Calculated maximum zone-centre phonon frequency without LO shift and Fermi velocity of crystals that contain copper

Calculations with BEEF-vdW in VASP 6.6.1 give the maximum zone-centre phonon frequency without LO shift and Fermi velocity of the 9 crystals that contain copper collected in the table.

```
crystal             max. phonon at Γ, no LO shift (cm⁻¹)  mean Fermi velocity (×10⁵ m/s)
Cu2Ir (CdI2 type)                                    229                             4.0
Cu2Mo (P6/mmm)                                       244                             2.9
TiCu3 (Cu3Au type)                                   221                             2.4
TaCu2 (P6/mmm)                                       246                             4.9
CuPd2Ge (Heusler)                                    177                             6.6
TaCuRu2 (Heusler)                                    191                             2.8
TiCu2 (P6/mmm)                                       234                             3.7
CuPt2 (I4/mmm)                                       208                             3.4
Cu2Rh (CdI2 type)                                    224                             3.5
```

Ordering the crystals by Fermi velocity does not bring any evident order to their maximum zone-centre phonon frequency without LO shift. Of all the crystals listed, CuPd2Ge has the highest Fermi velocity (6.6 ×10⁵ m/s) and TiCu3 the lowest (2.4 ×10⁵ m/s).